### Defect formation energy, maximum gap near the Fermi level and outward shift of the neighbours of point defects in crystals that contain arsenic: calculated values

We calculated the defect formation energy, maximum gap near the Fermi level and outward shift of the neighbours of 14 point defects in crystals that contain arsenic with LDA, using GPAW, and collected the results in the table below.

| crystal | crystal structure | defect | defect formation energy (eV) | max. gap near the Fermi level (eV) | mean outward shift of neighbours (Å) |
|---|---|---|---|---|---|
| Al6As5P | P3m1 | Al vacancy (site 1 of 6), cell of 35 atoms | 4.01 | 0.7 | -0.28 |
| GaAlAs2 | P-4m2 | Al vacancy, cell of 31 atoms | 4.00 | 0.8 | -0.27 |
| Ga5As4P | R3m | Ga vacancy (site 4 of 5), cell of 29 atoms | 3.21 | 0.3 | -0.29 |
| Al3Ga4As7 | Cm | As vacancy (site 4 of 7), cell of 27 atoms | 3.20 | 0.3 | -0.23 |
| InAs | zinc blende | As vacancy, cell of 31 atoms | 2.68 | 0.3 | -0.33 |
| GaIn2As3 | I-4m2 | As vacancy (next to 2 Ga and 2 In), cell of 29 atoms | 2.66 | 0.5 | -0.25 |
| GaAs | wurtzite | As vacancy, cell of 35 atoms | 2.62 | 0.2 | -0.26 |
| GaIn3As4 | P-43m | As vacancy, cell of 31 atoms | 2.57 | 0.4 | -0.22 |
| GaBAsP | R3m | B-on-As antisite, −1.2% biaxial strain in the (0001) plane, cell of 28 atoms | 2.54 | 0.3 | -0.31 |
| GaBSbAs | R3m | As vacancy, cell of 27 atoms | 2.52 | 0.5 | 0.16 |
| AlGa4As5 | Cm | Ga-on-As antisite (site 1 of 5), cell of 30 atoms | 2.11 | 0.5 | -0.01 |
| As2Se3 | – | As vacancy (3-fold site), sheet, cell of 29 atoms | 1.79 | 0.7 | 0.16 |
| AlGaInAs3 | Pmm2 | Ga-on-In antisite (site 2 of 2), cell of 24 atoms | -0.12 | 0.4 | -0.12 |
| Al2Ga4As3P3 | P3m1 | P-on-As antisite (site 3 of 3), cell of 36 atoms | -0.17 | 0.9 | -0.06 |

The defect formation energy tended to fall as the outward shift of the neighbours rose. The tendency did not hold for the As vacancy in Al3Ga4As7 compared with the B-on-As antisite in GaBAsP: with a larger outward shift of the neighbours (-0.23 Å against -0.31 Å), the As vacancy in Al3Ga4As7 had a higher defect formation energy, 3.20 eV against 2.54 eV. All defects were neutral. Defect energies were calculated with the pure elements as the source and sink of exchanged atoms.